## Formation energies across crystals that contain silicon

Below you'll find 14 crystals that contain silicon with their formation energies. These are calculated values. The method was PBE, run in VASP. The mean atomic mass column comes straight from the formula, not from any calculation.

```
crystal              formation energy (eV/atom)  mean atomic mass (u)
Si2Pb (P-6m2)                             0.386                  87.8
Si7Ge2Sn3C2 (Cm)                          0.318                  51.6
SiSn2 (Imm2)                              0.118                  88.5
Si4Ge7Sn (Cm)                             0.061                  61.6
NbSi5C3N3 (P3m1)                          0.004                  25.9
PrMn10Si2 (P4/nmm)                       -0.146                  57.4
V6PdSi (Pm-3)                            -0.282                  55.0
Co5Ni3Si2Ge2 (Pmm2)                      -0.297                  56.0
Zn3Si2GeN6 (P31m)                        -0.307                  34.1
HfVSi2 (Cmmm)                            -0.311                  71.4
Ti2TaNiSi4 (Pm)                          -0.495                  56.0
Pr3Ni2Si7 (Amm2)                         -0.629                  61.4
Y4Fe3Rh6Si5 (R-3m)                       -0.844                  71.2
BaPtSi (P2_13)                           -0.945                 120.2
```

Mean atomic mass and formation energy don't seem to be related here in any clear way. Similar mean atomic mass doesn't mean similar formation energy here. Si4Ge7Sn and Pr3Ni2Si7 have 61.6 u and 61.4 u for the first, and 0.061 eV/atom and -0.629 eV/atom for the second.

The 3 crystals that contain tin have a mean formation energy of 0.166 eV/atom. The others average -0.351 eV/atom. The formation energy ranges from -0.945 eV/atom for BaPtSi to 0.386 eV/atom for Si2Pb.